# Calculated degree of spin polarisation near the Fermi level and maximum atomic spin moment for crystals that contain silver

For 11 crystals that contain silver, the degree of spin polarisation near the Fermi level and maximum atomic spin moment given here were computed with PBE, using VASP 6.6.1. Structural relaxation was done separately, with PBEsol, prior to the calculations reported here. The mean atomic mass in the table is not a calculated result but follows directly from the chemical formula. It should be kept in mind that calculations like these cannot tell whether all of the crystals are realisable, and some have never been made.

| crystal | structure | degree of spin polarisation (%) | max. spin moment of an atom (μB) | mean atomic mass (u) |
|---|---|---|---|---|
| In2Co3Ag3Bi2 | Pmm2 | 34 | 1.252 | 115 |
| NiAgRh2 | I4/mmm | 3 | 0.577 | 93 |
| Co3Ag3Sb2 | P4mm | 52 | 1.579 | 93 |
| NiAg | I4_1/amd | 54 | 0.236 | 83 |
| CoAgBr2 | R3m | 97 | 1.864 | 82 |
| MnAgBr2 | R3m | 79 | 3.910 | 81 |
| Co2Ag | I4/mcm | 66 | 1.746 | 75 |
| CoAg2SnS4 | I-42m | 59 | 2.041 | 65 |
| AlCoAg | P3m1 | 44 | 1.047 | 65 |
| Cs2CoAgF6 | Fm-3m | 70 | 2.825 | 55 |
| K2CoAgF6 | Fm-3m | 70 | 2.547 | 36 |

There is a broad tendency for the maximum atomic spin moment to follow the degree of spin polarisation near the Fermi level, so that a higher degree of spin polarisation near the Fermi level mostly comes with a larger maximum atomic spin moment. Not every pair follows it, however. For NiAg the degree of spin polarisation near the Fermi level is 54 % and for In2Co3Ag3Bi2 it is 34 %, so NiAg has the higher degree of spin polarisation near the Fermi level, but its maximum atomic spin moment of 0.236 μB is smaller than the 1.252 μB found for In2Co3Ag3Bi2. No crystal here exceeds MnAgBr2 in maximum atomic spin moment, and none falls below NiAg, whose value of 0.236 μB compares with 3.910 μB for MnAgBr2.